## Maximum atomic spin moment, formation energy and volume per atom for a set of crystals that contain barium

The following table covers 14 crystals that contain barium. The maximum atomic spin moment, formation energy and volume per atom given there were calculated in VASP with PBE+U. The mean atomic mass follows from the formula alone and was not calculated.

```
crystal       structure  max. spin moment of an atom (μB)  mean atomic mass (u)  formation energy (eV/atom)  volume per atom (Å³)
Ba3NiRu2O9     P6_3/mmc                              1.78                  54.5                       -2.24                 13.83
Ba2FeRuO6         P-3m1                              4.24                  52.8                       -2.33                 13.65
Ba3MnGe5O14        P321                              4.62                  45.8                       -2.52                 15.24
BaY2Ni2O7        I4/mmm                              1.43                  45.4                       -2.58                 12.29
CsBa2V3O10       P4/mmm                              0.00                  45.0                       -2.63                 14.49
BaLa3Ni2O8         Amm2                              1.66                  57.1                       -2.86                 13.88
Ba2CaV2O7        Cmc2_1                              0.98                  44.1                       -2.92                 13.82
K2BaCo2F8          R-3m                              2.74                  37.3                       -2.94                 17.95
BaFeF5       P2_12_12_1                              4.41                  41.2                       -3.37                 15.49
Ba4Co3F14         P-62m                              2.77                  47.2                       -3.38                 16.01
BaVOF4             Fdd2                              1.07                  40.0                       -3.48                 15.10
BaTi2FeF11         I4/m                              3.77                  33.2                       -3.51                 12.42
Ba2AlNiF9          P2_1                              1.83                  40.9                       -3.71                 14.47
BaCaMnF6           Aea2                              4.67                  38.5                       -3.76                 15.79
```

The formation energy is highest for Ba3NiRu2O9 and lowest for BaCaMnF6, at -2.24 eV/atom and -3.76 eV/atom. The mean atomic mass and the formation energy tend to rise together: crystals with a higher mean atomic mass mostly show a higher formation energy. For BaLa3Ni2O8 and Ba3MnGe5O14 the tendency is reversed. The mean atomic mass is 57.1 u for BaLa3Ni2O8 and 45.8 u for Ba3MnGe5O14, while the formation energy is -2.86 eV/atom and -2.52 eV/atom, so that the formation energy of BaLa3Ni2O8 is lower despite its higher mean atomic mass. The tendency does not hold for Ba4Co3F14 and CsBa2V3O10 either. Of these two, Ba4Co3F14 has the higher mean atomic mass (47.2 u versus 45.0 u), and yet its formation energy of -3.38 eV/atom is lower than that of CsBa2V3O10, which is -2.63 eV/atom.